For 13 films with (010) faces that contain germanium, the mean nearest-neighbour distance and surface energy given below were calculated with PET-OMAD-S, using UPET 0.3.1.

```json
[
  {"crystal": "Pt2SiGe(010)", "crystal structure": "P2_1/m", "film": "7.3 Å", "mean nearest-neighbour distance (Å)": 2.3963, "surface energy (J/m²)": 1.498},
  {"crystal": "HfGeO4(010)", "crystal structure": "Cmmm", "film": "6.7 Å", "mean nearest-neighbour distance (Å)": 1.9009, "surface energy (J/m²)": 1.001},
  {"crystal": "Ga2SiGeO7(010)", "crystal structure": "Cm", "film": "8.1 Å", "mean nearest-neighbour distance (Å)": 1.7358, "surface energy (J/m²)": 1.288},
  {"crystal": "Mo2Si3Ge(010)", "crystal structure": "Amm2", "film": "9.1 Å", "mean nearest-neighbour distance (Å)": 2.5478, "surface energy (J/m²)": 1.994},
  {"crystal": "Pd2SiGe(010)", "crystal structure": "P2_1/m", "film": "5.2 Å", "mean nearest-neighbour distance (Å)": 2.4028, "surface energy (J/m²)": 1.348},
  {"crystal": "GeTe2O6(010)", "crystal structure": "P2_1/c", "film": "6.9 Å", "mean nearest-neighbour distance (Å)": 1.9262, "surface energy (J/m²)": 0.356},
  {"crystal": "Ge3Sn3Te3SeS2(010)", "crystal structure": "Cm", "film": "12.4 Å", "mean nearest-neighbour distance (Å)": 2.6225, "surface energy (J/m²)": 0.295},
  {"crystal": "ZnGeN2(010)", "crystal structure": "Pna2_1", "film": "9.6 Å", "mean nearest-neighbour distance (Å)": 1.8612, "surface energy (J/m²)": 1.760},
  {"crystal": "Si2GeSnC2(010)", "crystal structure": "Cm", "film": "6.9 Å", "mean nearest-neighbour distance (Å)": 1.9707, "surface energy (J/m²)": 1.377},
  {"crystal": "WMoSi2Ge2(010)", "crystal structure": "Amm2", "film": "9.3 Å", "mean nearest-neighbour distance (Å)": 2.5602, "surface energy (J/m²)": 1.897},
  {"crystal": "MoSiGe(010)", "crystal structure": "P2_1/m", "film": "5.1 Å", "mean nearest-neighbour distance (Å)": 2.4896, "surface energy (J/m²)": 2.234},
  {"crystal": "W2MoSi5Ge(010)", "crystal structure": "Cm", "film": "6.8 Å", "mean nearest-neighbour distance (Å)": 2.5503, "surface energy (J/m²)": 2.146},
  {"crystal": "SrZrAl2Ge2(010)", "crystal structure": "Imm2", "film": "6.4 Å", "mean nearest-neighbour distance (Å)": 2.6326, "surface energy (J/m²)": 0.862}
]
```

Among the crystals listed, the surface energy gives no clear indication of the mean nearest-neighbour distance. Among the crystals, the 4 that contain molybdenum average 2.068 J/m² in surface energy, against 1.087 J/m² for the remainder.